Calculations with PBEsol in VASP give the maximum atomic spin moment and formation energy of the 7 crystals of space group Cc listed below. No calculation enters the mean atomic mass, which is fixed by the formula of each crystal.

| crystal | max. spin moment of an atom (μB) | mean atomic mass (u) | formation energy (eV/atom) |
|---|---|---|---|
| VCoAsO6 | 2.524 | 31.20 | -1.5479 |
| FeNi2C | 1.946 | 46.31 | 0.0461 |
| Fe2NiC | 1.673 | 45.60 | 0.0531 |
| VNiSbO6 | 1.472 | 36.38 | -1.5205 |
| MnFeP2 | 1.205 | 43.18 | -0.7389 |
| VNiBiO6 | 0.926 | 46.07 | -1.3385 |
| VCuAsO6 | 0.616 | 31.71 | -1.4799 |

Of all entries, Fe2NiC shows the highest formation energy and VCoAsO6 the lowest formation energy. Crystals with a higher formation energy mostly have a higher mean atomic mass as well. Fe2NiC and FeNi2C go against the tendency. With 0.0531 eV/atom against 0.0461 eV/atom, the formation energy of Fe2NiC is higher, while its mean atomic mass, 45.60 u, is lower than that of FeNi2C, 46.31 u. For the formation energy, the mean is -1.4717 eV/atom over the 4 crystals that contain vanadium and -0.2132 eV/atom over all others. These results say nothing about whether each crystal can be made, and some of the crystals exist only on paper.